Please find below the minimum direct gaps of 6 crystals of space group P6_3mc, which I calculated with r2SCAN in Quantum ESPRESSO 7.5. The crystal structures had been relaxed beforehand with PBE. The column for mean atomic mass requires no calculation, since it follows from the formula.

| crystal | minimum direct gap (eV) | mean atomic mass (u) |
|---|---|---|
| HfC | 1.108 | 95.3 |
| ZnS | 2.524 | 48.7 |
| ZrSiC2 | 1.170 | 35.8 |
| MgZn2O3 | 1.823 | 33.8 |
| CaHClO | 5.840 | 23.1 |
| H4NF | 6.781 | 6.2 |

The largest minimum direct gap belongs to H4NF (6.781 eV), and the smallest minimum direct gap to HfC (1.108 eV). The mean atomic mass and the minimum direct gap tend to move in opposite directions: crystals with a higher mean atomic mass mostly show a smaller minimum direct gap. An exception can be seen in ZnS, whose mean atomic mass (48.7 u) is higher than that of ZrSiC2 (35.8 u), while its minimum direct gap (2.524 eV) is larger than that of ZrSiC2 (1.170 eV).